For 11 point defects in crystals that contain tin, substitution energy and density of states near the Fermi level were computed. The method was rVV10, and the program was VASP. The table shows the results.

```
crystal    crystal structure                                                               defect  substitution energy (eV)  DOS within 0.4 eV of the Fermi level (states/eV per atom)
CuSn3O4                 P4mm                                           Al-doped, cell of 32 atoms                     −3.89                                                       0.15
CuSnO2                  P4mm                                           Sb-doped, cell of 32 atoms                     −2.05                                                       0.26
SnPbTeSe2                R3m                                           Br-doped, cell of 35 atoms                     −1.55                                                       0.50
WMoSn2S8                Pmm2                                           Al-doped, cell of 24 atoms                     −1.19                                                       0.38
HgSnTeSe                  Pm  In-doped, −1.6% biaxial strain in the (100) plane, cell of 32 atoms                     −0.75                                                       0.35
TiVSn2Se8                 Cm                                            I-doped, cell of 24 atoms                     −0.74                                                       0.48
NbSn2S6                P-3m1                                           Cl-doped, cell of 36 atoms                     −0.32                                                       0.36
PtSnSe4                P-3m1                                           Ga-doped, cell of 24 atoms                     −0.04                                                       0.22
CdSnTeSe                 R3m                                           In-doped, cell of 28 atoms                      0.03                                                       0.22
ZrSn3Se8                P2/m                                           In-doped, cell of 36 atoms                      0.15                                                       0.41
NbSnSeS3                  Cm                                            N-doped, cell of 36 atoms                      1.41                                                       0.25
```

The density of states near the Fermi level is highest for Br-doped SnPbTeSe2 (0.50 states/eV per atom) and lowest for Al-doped CuSn3O4 (0.15 states/eV per atom). No clear link between the density of states near the Fermi level and the substitution energy appears here.